Log entry: band gaps of crystals that contain oxygen

I calculated the band gaps of 10 crystals that contain oxygen with PBE in GPAW 26.7.0, and the table below lists the results. The mean atomic mass is fixed by the formula, so it is not part of the calculated results. These calculations don't tell me whether all of these crystals can actually be made. Some exist only on paper.

| crystal | structure | mean atomic mass (u) | band gap (eV) |
|---|---|---|---|
| NbInSn2O6 | Amm2 | 54 | 1.9 |
| BaSr2MgGe2O8 | P-3m1 | 44 | 3.8 |
| LaCrO3 | R-3c | 48 | 1.5 |
| Sc2O3 | R-3c | 28 | 4.2 |
| YBi2ClO4 | P4/mmm | 76 | 1.4 |
| LaAgTeO | P3m1 | 98 | 0.0 |
| RuBiO3 | R3m | 72 | 0.0 |
| ZrSi3O8 | Cmmm | 25 | 3.0 |
| TiFe2O4 | spinel | 32 | 0.0 |
| Li2CO3 | C2/c | 12 | 5.0 |

I see a tendency for the band gap to be smaller where the mean atomic mass is higher. NbInSn2O6 and TiFe2O4 do not fit the trend: mean atomic mass 54 u against 32 u, yet band gap 1.9 eV against 0.0 eV, so the band gap of NbInSn2O6 is larger.